We look at 9 crystals of space group P-3m1 that contain oxygen. Their band gaps were calculated with PBE. The code was SIESTA 5.4.2. These calculations start from structures relaxed with r2SCAN. Mean atomic mass comes from the formula alone. No calculation is needed.

| crystal | band gap (eV) | mean atomic mass (u) |
|---|---|---|
| Mg2GeO4 | 3.57 | 26.5 |
| La2ScAl3O9 | 2.11 | 36.5 |
| La2YAl3O9 | 3.25 | 39.4 |
| ScAl2BiO6 | 2.09 | 40.4 |
| YAl2BiO6 | 2.01 | 44.8 |
| La2LuAl3O9 | 3.35 | 45.2 |
| La2Al3BiO9 | 2.95 | 47.4 |
| Ti3SnPb2O9 | 1.35 | 54.7 |
| Nb3SnPb2O9 | 0.00 | 63.7 |

There is a tendency here. A higher mean atomic mass mostly means a smaller band gap. Compare La2LuAl3O9 with La2ScAl3O9. La2LuAl3O9 has the higher mean atomic mass: 45.2 u against 36.5 u. Its band gap is larger, though: 3.35 eV against 2.11 eV.

4 crystals here contain lanthanum. Their mean band gap is 2.92 eV. For the others, it is 1.80 eV. The largest band gap in the table belongs to Mg2GeO4. The smallest belongs to Nb3SnPb2O9.